### Table of density and lattice parameter c for crystals of space group Fdd2 that contain silicon

The table below lists density and lattice parameter c for 7 crystals of space group Fdd2 that contain silicon, calculated with r2SCAN in VASP.

| crystal | density (g/cm³) | c (Å) |
|---|---|---|
| TaSiGe | 10.1 | 8.79 |
| HfSiGe | 9.2 | 8.75 |
| TiSiGe | 5.5 | 8.42 |
| MoSiGe | 7.7 | 8.29 |
| VSiGe | 6.2 | 8.22 |
| WSiGe | 11.1 | 8.08 |
| PdPtSi4 | 7.2 | 5.60 |

In this table, lattice parameter c and density show no clear relation. The largest lattice parameter c in the table belongs to TaSiGe at 8.79 Å, the smallest to PdPtSi4 at 5.60 Å.